# Crystals that contain palladium: calculated density and Poisson's ratio

The table below lists the density and Poisson's ratio of 12 crystals that contain palladium, calculated with PET-OMAD-S in UPET.

```
crystal             density (g/cm³)  Poisson's ratio
SrPd (Cmcm)                    6.15           0.2944
ZrVPd2Si4 (Pmmm)               6.85           0.3789
Pd4TeSe7 (P3m1)                7.78           0.3653
PdGe2 (fluorite)               7.83           0.4682
MgAgPdSn (F-43m)               8.51           0.3811
PdGe (NiAs type)               9.00           0.3922
Ag2PdSn (Pmmn)                10.69           0.3751
ZrPd3 (Cu3Au type)            10.91           0.2938
InPd3 (I4/mmm)                11.52           0.3597
LuPd3 (Cu3Au type)            12.60           0.2957
HgPd5 (P3m1)                  13.16           0.4096
TaPd5 (C2/m)                  13.33           0.3217
```

No clear relation between the density and the Poisson's ratio is apparent in these data. The density of HgPd5 (13.16 g/cm³) is close to that of TaPd5 (13.33 g/cm³), whereas the Poisson's ratio is clearly different, 0.4096 against 0.3217. The Poisson's ratio is highest for PdGe2 (0.4682) and lowest for ZrPd3 (0.2938).